### Point defects in crystals that contain nitrogen: change in volume per atom and distance to the site's neighbours

We calculated the change in volume per atom and distance to the site's neighbours of 8 point defects in crystals that contain nitrogen. The method was r2SCAN+D3(BJ), and the runs were done in the unnamed plane-wave code.

```
crystal  crystal structure                      defect  change in volume (%)  mean distance to neighbours (Å)
BaHfN2              P4/nmm   P-doped, cell of 32 atoms                 3.390                            2.414
MgSiN2                P3m1   C-doped, cell of 36 atoms                 0.467                            1.875
YSc4N5              I4/mmm  Cd-doped, cell of 50 atoms                −0.607                            2.375
Al6C3N2               R-3m  Si-doped, cell of 44 atoms                −0.827                            1.854
Y3Sc4N7               C2/m                    8.33% Ca                 1.187                            2.426
Sc5GaN6              P-3m1  Hf-doped, cell of 48 atoms                 0.004                            2.206
ScN               P6_3/mmc  Sb-doped, cell of 32 atoms                 7.013                            2.519
Ti4AlN3           P6_3/mmc                     4.17% C                 0.126                            2.115
```

Put the distance to the site's neighbours next to the change in volume per atom. Where the distance to the site's neighbours is larger, the change in volume per atom is mostly larger as well. Not every pair follows this. For Cd-doped YSc4N5, the distance to the site's neighbours is 2.375 Å, above the 1.875 Å of C-doped MgSiN2. But the change in volume per atom of Cd-doped YSc4N5 is −0.607 %, which is smaller than the 0.467 % of C-doped MgSiN2.

Now split the table. 4 crystals contain scandium. Their mean distance to the site's neighbours is 2.381 Å. The others average 2.065 Å. In the table, Sb-doped ScN has the largest distance to the site's neighbours. That value is 2.519 Å. At the other end sits Si-doped Al6C3N2, with 1.854 Å.